# Table of density of states near the Fermi level, outward shift of the neighbours and maximum shift of a host atom for yttrium vacancies

Here you find 10 yttrium vacancies with their density of states near the Fermi level, outward shift of the neighbours and maximum shift of a host atom, each calculated with PBEsol in VASP.

| crystal | crystal structure | defect | DOS within 0.4 eV of the Fermi level (states/eV per atom) | mean outward shift of neighbours (Å) | max. shift of a host atom (Å) |
|---|---|---|---|---|---|
| YScFe4 | F-43m | Y vacancy, cell of 23 atoms | 1.0 | -0.08 | 0.35 |
| YB6 | Pm-3m | Y vacancy, cell of 27 atoms | 0.1 | -0.01 | 0.01 |
| YB2 | P6/mmm | Y vacancy, cell of 23 atoms | 0.3 | 0.00 | 0.03 |
| YSi2 | P6/mmm | Y vacancy, cell of 23 atoms | 0.5 | -0.04 | 0.05 |
| YNi2B2C | I4/mmm | Y vacancy, cell of 29 atoms | 0.3 | 0.03 | 0.08 |
| YMg2 | P6_3/mmc | Y vacancy, cell of 35 atoms | 1.1 | 0.02 | 0.05 |
| Y3Si2F | P-4m2 | Y vacancy (16-fold site), cell of 23 atoms | 0.6 | -0.12 | 0.72 |
| Y3Au2 | P4/mbm | Y vacancy (14-fold site), cell of 29 atoms | 1.0 | -0.04 | 0.22 |
| YAl3 | P6_3/mmc | Y vacancy, cell of 23 atoms | 0.4 | -0.15 | 0.25 |
| Y2MgGe2 | P4/mbm | Y vacancy, cell of 29 atoms | 0.4 | -0.03 | 0.09 |

As the maximum shift of a host atom rises, the outward shift of the neighbours tends to fall. The tendency breaks for the Y vacancy in YNi2B2C and the Y vacancy in YB6. With 0.08 Å against 0.01 Å, the maximum shift of a host atom of the Y vacancy in YNi2B2C is larger, yet its outward shift of the neighbours (0.03 Å) is larger than that of the Y vacancy in YB6 (-0.01 Å).

The maximum shift of a host atom ranges from 0.01 Å for the Y vacancy in YB6 up to 0.72 Å for the Y vacancy in Y3Si2F. Split the table into the 3 crystals that contain boron and the rest. The mean maximum shift of a host atom is 0.04 Å in the first group and 0.25 Å in the second.